Crystals that contain zinc: calculated maximum zone-centre phonon frequency without LO shift, bulk modulus, transverse speed of sound and band gap

This table gives the maximum zone-centre phonon frequency without LO shift, bulk modulus, transverse speed of sound and band gap for 20 crystals that contain zinc. The values come from calculations with LDA, done in VASP 6.6.1.

```
crystal     structure  max. phonon at Γ, no LO shift (cm⁻¹)  bulk modulus (GPa)  transverse speed of sound (km/s)  band gap (eV)
Ca2ZnO3         P-3m1                                   535              149.81                             3.543           3.35
Sc2ZnO4        spinel                                   640              176.43                             4.190           2.97
ZnS          wurtzite                                   348               85.92                             2.891           2.20
Sc2ZnSe2S2       Cmm2                                   364               36.97                             1.606           1.64
CaZnO2           P3m1                                   542              109.35                             2.342           1.64
MgZn2Se3         Imm2                                   302               63.56                             2.231           1.63
ZnCdSn2O6          R3                                   619              164.21                             2.638           1.34
ZnTe         wurtzite                                   191               54.96                             2.076           1.33
MgZnTe2           R3m                                   273               45.67                             1.883           1.32
Zn3CdSe3S         R3m                                   292               70.53                             2.216           1.10
ZnO         rock salt                                   250              207.61                             3.243           1.05
Zn3Te2Se        I-4m2                                   212               60.10                             2.152           1.05
Zn4Te3Se        P-43m                                   199               58.24                             2.134           1.04
Zn4TeSe2S        Amm2                                   294               68.74                             2.363           0.56
Zn3TeS2          P3m1                                   339               71.01                             2.514           0.23
ZnSnN2         P2_1/c                                   685              147.29                             2.961           0.21
ZnGeN2            R3m                                   785              177.39                             3.713           0.00
ZnAg3            Cmmm                                   213              134.47                             1.823           0.00
ZnHg2Te3         Imm2                                   184               49.37                             1.539           0.00
Zn2PdRu          Pmm2                                   269              201.63                             2.649           0.00
```

In most cases, a higher bulk modulus goes with a higher transverse speed of sound. The tendency fails for ZnAg3 and MgZn2Se3. Of the two, ZnAg3 has the higher bulk modulus, with 134.47 GPa against 63.56 GPa. But the transverse speed of sound of ZnAg3 is lower: 1.823 km/s against 2.231 km/s. The mean transverse speed of sound is 3.191 km/s for the 5 crystals that contain oxygen. It is 2.317 km/s for the remaining crystals.